# Crystals that contain cobalt: density and volume per atom

Listed: 13 crystals that contain cobalt, with their density and volume per atom from PBE calculations in VASP 6.6.1.

| crystal | density (g/cm³) | volume per atom (Å³) |
|---|---|---|
| CoO (WC type) | 6.6 | 9.40 |
| Co2Si (P-62m) | 7.2 | 11.26 |
| Fe5Co3 (Im-3m) | 8.2 | 11.61 |
| Al3Co2Ni (P-3m1) | 6.0 | 11.87 |
| Co2Ru (P6_3/mmc) | 10.2 | 11.91 |
| AlCo2 (P6/mmm) | 6.7 | 11.91 |
| Co2Si3 (P-3m1) | 5.6 | 11.92 |
| Al3CoNi2 (P-3m1) | 5.9 | 11.98 |
| CoRu5 (P-6m2) | 11.7 | 13.37 |
| CdCo2 (P6/mmm) | 9.1 | 14.00 |
| Al4Co (I4/mmm) | 3.8 | 14.59 |
| Ta2Co (I4/mcm) | 15.0 | 15.58 |
| CsCo3 (Cu3Au type) | 7.9 | 16.29 |

Of all entries, CsCo3 has the largest volume per atom and CoO the smallest: 16.29 Å³ and 9.40 Å³. The density does not follow the volume per atom in any clear way. To obtain the density in g/cm³, divide the mean atomic mass (in u) by the volume per atom (in Å³) and multiply by 1.6605. Co2Ru and Co2Si3 have nearly the same volume per atom (11.91 Å³ and 11.92 Å³) but clearly different densities: 10.2 g/cm³ and 5.6 g/cm³.